### The effective electron mass, minimum direct gap, mean nearest-neighbour distance and density of crystals of two elements

Calculations with WC in SIESTA 5.4.2 have given us the effective electron mass, minimum direct gap, mean nearest-neighbour distance and density of 11 crystals of two elements, which are set out in the table below.

```
crystal    structure  electron mass (mₑ)  minimum direct gap (eV)  mean nearest-neighbour distance (Å)  density (g/cm³)
SiO2            Ima2               1.293                    6.795                                1.630            1.925
MgS         wurtzite               0.241                    3.297                                2.464            2.029
BP          wurtzite               0.345                    2.736                                1.968            2.935
Nb2O5             Cm               3.086                    2.528                                1.928            4.956
Cu2Se          Pn-3m               0.321                    1.633                                2.254            4.851
Cu2S           Pn-3m               0.223                    1.508                                2.121            4.500
SrS2          I4/mmm               0.802                    1.487                                2.465            3.321
MgS3         P-42_1m               0.310                    1.437                                2.220            2.303
ZnSe     zinc blende               0.094                    1.330                                2.460            5.226
ZnO         wurtzite               0.150                    0.904                                1.975            5.682
GeO2          rutile               0.195                    0.898                                1.904            5.973
```

On the whole, crystals with a larger minimum direct gap tend to have a lower density, although the trend is not without exceptions. This tendency does not hold everywhere. Nb2O5 has a larger minimum direct gap than MgS3 (2.528 eV against 1.437 eV), yet its density of 4.956 g/cm³ is higher than the 2.303 g/cm³ of MgS3. Among these crystals, SiO2 has the largest minimum direct gap, at 6.795 eV, while GeO2 has the smallest, at 0.898 eV.